Calculated density, mean nearest-neighbour distance and formation energy of crystals that contain titanium

Calculations with PET-OMAD-S in UPET gave density, mean nearest-neighbour distance and formation energy for 11 crystals that contain titanium. The results are listed below.

| crystal | density (g/cm³) | mean nearest-neighbour distance (Å) | formation energy (eV/atom) |
|---|---|---|---|
| Ti8Al2C3N3 (P3m1) | 4.7 | 2.18 | -1.27 |
| TiTa2C3 (Immm) | 11.6 | 2.19 | -0.84 |
| TiAl4Mo (Amm2) | 4.6 | 2.68 | -0.30 |
| TiZnRh2 (Heusler) | 9.7 | 2.60 | -0.77 |
| Ti2SiC (Pmc2_1) | 4.8 | 2.18 | -0.60 |
| HfTi2TaSi4 (Pm) | 7.8 | 2.50 | -0.79 |
| TiCdAs2 (R3m) | 5.3 | 2.47 | -0.15 |
| Ti3MoSi8 (P2/m) | 4.7 | 2.61 | -0.51 |
| TiTaC2 (R3m) | 7.8 | 2.05 | -0.14 |
| HfTi2Si3 (Cmmm) | 6.5 | 2.60 | -0.56 |
| Li4TiS4 (I-42m) | 1.9 | 2.34 | -1.33 |

Sorting by density gives no clear order in the mean nearest-neighbour distance. TiTa2C3 has the highest density in the table, 11.6 g/cm³. The lowest density belongs to Li4TiS4, with 1.9 g/cm³.